We calculated the minimum direct gaps of 7 crystals of three elements with RPBE in Elk 10.4.9, and the table collects the results. The structures used here had first been relaxed with PBEsol. Unlike the other columns, the mean atomic mass comes directly from the formula, not from the calculations.

| crystal | structure | mean atomic mass (u) | minimum direct gap (eV) |
|---|---|---|---|
| RbAlO2 | Fd-3m | 36 | 3.7 |
| Al3InP4 | P-43m | 40 | 1.8 |
| VCu3S4 | P-43m | 46 | 1.4 |
| GeSnO3 | cubic perovskite | 48 | 2.5 |
| AgGaS2 | I-42d | 60 | 1.2 |
| VCu3Se4 | P-43m | 70 | 1.2 |
| VCu3Te4 | P-43m | 94 | 0.9 |

RbAlO2 has the largest minimum direct gap in the table, 3.7 eV, and VCu3Te4 the smallest, 0.9 eV. A higher mean atomic mass tends to go with a smaller minimum direct gap in this table. GeSnO3 and Al3InP4 go against this tendency: GeSnO3 has the higher mean atomic mass (48 u against 40 u), yet its minimum direct gap, 2.5 eV, is larger than that of Al3InP4, 1.8 eV.